### Calculated band gap, effective hole mass and effective electron mass for crystals that contain selenium

The following band gap, effective hole mass and effective electron mass of 8 crystals that contain selenium were calculated with VASP 6.6.1 at the mBJ level. The crystal structures were relaxed beforehand with r2SCAN+rVV10.

```
crystal            band gap (eV)  hole mass (mₑ)  electron mass (mₑ)
Se2C (Pa-3)                 2.78            1.40                 2.1
HgPbSe2 (Cm)                1.12            0.60                 0.5
CdPbSe2 (Cm)                0.74            0.22                 0.4
Ge4Se3S (Pm)                1.29            1.16                 0.3
GeSnTeSe (Pmc2_1)           0.72            0.36                 0.3
SnSe (Cmcm)                 0.44            0.12                 0.2
ZnPbSe2 (Cm)                1.16            0.35                 0.2
MgPbSe2 (Cm)                1.18            0.20                 0.2
```

Going down the group in ZnPbSe2 0.2 mₑ, CdPbSe2 0.4 mₑ, HgPbSe2 0.5 mₑ, the effective electron mass grows at every step. The effective electron mass tends to follow the effective hole mass: a larger effective hole mass usually comes with a larger effective electron mass. Ge4Se3S and CdPbSe2 go against this tendency: Ge4Se3S has the larger effective hole mass (1.16 mₑ against 0.22 mₑ), yet its effective electron mass is smaller (0.3 mₑ against 0.4 mₑ).